## Electron affinity and minimum direct gap of films with (11-20) faces

The table below lists the electron affinity and minimum direct gap of 14 films with (11-20) faces, all calculated with PBE+D3(BJ) in VASP. Before these calculations, the structures were relaxed with PBE, a different method.

| crystal | crystal structure | film | electron affinity (eV) | minimum direct gap (eV) |
|---|---|---|---|---|
| Cs2O(11-20) | R-3m | 4.3 Å | 1.4 | 0.750 |
| Sr2ClF3(11-20) | R3m | 8.3 Å | 1.4 | 4.987 |
| Cs2GaAgCl6(11-20) | P-3m1 | 14.8 Å | 3.3 | 2.291 |
| MgCdS2(11-20) | P3m1 | 6.2 Å | 3.6 | 2.558 |
| Al2O3(11-20) | R-3c | 9.6 Å | 3.7 | 3.222 |
| Ga2SbAs(11-20) | R3m | 8.5 Å | 4.0 | 0.831 |
| AlGa2As3(11-20) | P3m1 | 8.1 Å | 4.0 | 1.310 |
| GaInAs2(11-20) | R3m | 8.4 Å | 4.0 | 0.924 |
| InBP2(11-20) | P3m1 | 3.7 Å | 4.3 | 0.917 |
| AlIn2SbAs2(11-20) | P3m1 | 6.6 Å | 4.5 | 0.582 |
| Si3C(11-20) | P3m1 | 6.8 Å | 4.5 | 0.576 |
| Al4AsP3(11-20) | R3m | 9.8 Å | 4.6 | 1.182 |
| Al2AsP(11-20) | R3m | 6.0 Å | 5.1 | 0.362 |
| Al5As2P3(11-20) | R3m | 5.9 Å | 5.1 | 0.378 |

Broadly speaking, the crystals with a larger minimum direct gap are those with a smaller electron affinity, though the link is a tendency rather than a rule. A case that runs against it is AlGa2As3(11-20), whose minimum direct gap of 1.310 eV exceeds the 0.750 eV of Cs2O(11-20), while its electron affinity of 4.0 eV is larger than the value for Cs2O(11-20), 1.4 eV. For the 4 crystals that contain phosphorus, the electron affinity averages 4.8 eV, whereas the remaining crystals have a mean of 3.4 eV.